For 10 crystals of four elements, the density, formation energy and volume per atom given here were obtained from MACE-MPA-0 calculations carried out with MACE. The mean atomic mass listed in the table is not a result of the calculations but follows directly from the chemical formula.

```
crystal	structure	density (g/cm³)	formation energy (eV/atom)	mean atomic mass (u)	volume per atom (Å³)
Ba4Ti5PbO15	P4/mmm	6.31	-3.063	49.4	13.0
Ba2HgB2O6	R-3m	6.08	-2.378	53.9	14.7
Sr7CaSn8O24	Pm-3m	5.97	-2.326	49.7	13.8
LaYAl2O6	R-3	5.81	-3.443	37.8	10.8
MgTiIn2O6	P4/mmm	5.47	-1.838	39.8	12.1
Ca3HfGeO7	I4mm	5.15	-2.899	40.3	13.0
CsNaCd8P6	Pmmm	4.89	-0.128	77.6	26.3
Li2GaRhO4	P-3m1	4.37	-1.546	31.3	11.9
AlGa2InP4	Pm	3.77	-0.405	50.6	22.3
LiAlPI	P6_3mc	2.96	-0.222	47.9	26.9
```

Of all the crystals in the table, Ba4Ti5PbO15 shows the highest density (6.31 g/cm³) and LiAlPI the lowest (2.96 g/cm³). The density and the formation energy tend to move in opposite directions: where the density is higher, the formation energy is mostly lower. Ba2HgB2O6 and LaYAl2O6 go against this: Ba2HgB2O6 has the higher density of the two (6.08 g/cm³ against 5.81 g/cm³), yet its formation energy is higher (-2.378 eV/atom against -3.443 eV/atom).